This table reports calculated bulk modulus, mean nearest-neighbour distance and Poisson's ratio for 14 crystals of space group Cmcm. The calculations were made with PET-MAD-S 1.6 in UPET 0.3.1.

```
crystal,bulk modulus (GPa),mean nearest-neighbour distance (Å),Poisson's ratio
CsSrCl3,19,3.01,0.30
Nb2MoN3,257,2.19,0.24
Hf3AlC,126,2.39,0.22
Cs2LiBi,10,3.36,0.25
CsPbI3,15,3.37,0.30
NbCu,165,2.60,0.38
Cd2SnF6,98,2.37,0.37
TaSbO5,203,1.89,0.32
MgZnHF3,89,1.85,0.29
TlGeI3,19,3.11,0.29
BaSO4,48,1.69,0.35
RbPbI3,16,3.32,0.31
Na2AgAs,29,2.78,0.25
CsYZnTe3,21,2.93,0.23
```

I find no clear connection between the Poisson's ratio and the mean nearest-neighbour distance of these crystals. The Poisson's ratio is highest for NbCu and lowest for Hf3AlC, with values of 0.38 and 0.22.